The work function, band gap and mean nearest-neighbour distance of films that contain indium as calculated

The table below lists the work function, band gap and mean nearest-neighbour distance of 12 films that contain indium, as I calculated them with PBE in CP2K.

| crystal | crystal structure | film | work function (eV) | band gap (eV) | mean nearest-neighbour distance (Å) |
|---|---|---|---|---|---|
| In3B2P5(110) | – | 10 Å, B at the surface | 5.7 | 0.0 | 2.389 |
| InAgO2(10-10) | R-3m | 4.8 Å | 5.6 | 0.0 | 2.084 |
| InP(110) | – | 10 Å, In at the surface | 4.7 | 0.0 | 2.702 |
| In2Ni2AuSb2(001) | – | 10 Å, Au at the surface | 4.6 | 0.0 | 2.647 |
| In2Ni2PdSb2(001) | – | 10 Å, Pd at the surface | 4.5 | 0.0 | 2.643 |
| InCu2Au2Sn(001) | – | 13 Å, In at the surface | 4.3 | 0.0 | 2.750 |
| InTe(001) | rock salt | 6.3 Å | 4.2 | 0.0 | 3.040 |
| In2Cd(001) | – | 8 Å, In at the surface | 4.1 | 0.0 | 3.297 |
| Zr2AlInC2N2(110) | – | 9 Å, Al at the surface | 4.1 | 0.0 | 2.155 |
| InPb2Bi3(010) | – | 13 Å, In at the surface | 4.0 | 0.0 | 3.301 |
| In2Bi3(11-20) | – | 12 Å, In at the surface | 3.7 | 0.0 | 3.093 |
| InTl3Pb2(11-20) | – | 10 Å, In at the surface | 3.7 | 0.0 | 3.369 |

No crystal here has a mean nearest-neighbour distance above that of InTl3Pb2(11-20) (3.369 Å) or below that of InAgO2(10-10) (2.084 Å). Crystals with a larger work function mostly have a smaller mean nearest-neighbour distance. The tendency does not hold for InP(110) and Zr2AlInC2N2(110). The work function of InP(110) is larger (4.7 eV against 4.1 eV), but its mean nearest-neighbour distance (2.702 Å) is larger than that of Zr2AlInC2N2(110) (2.155 Å).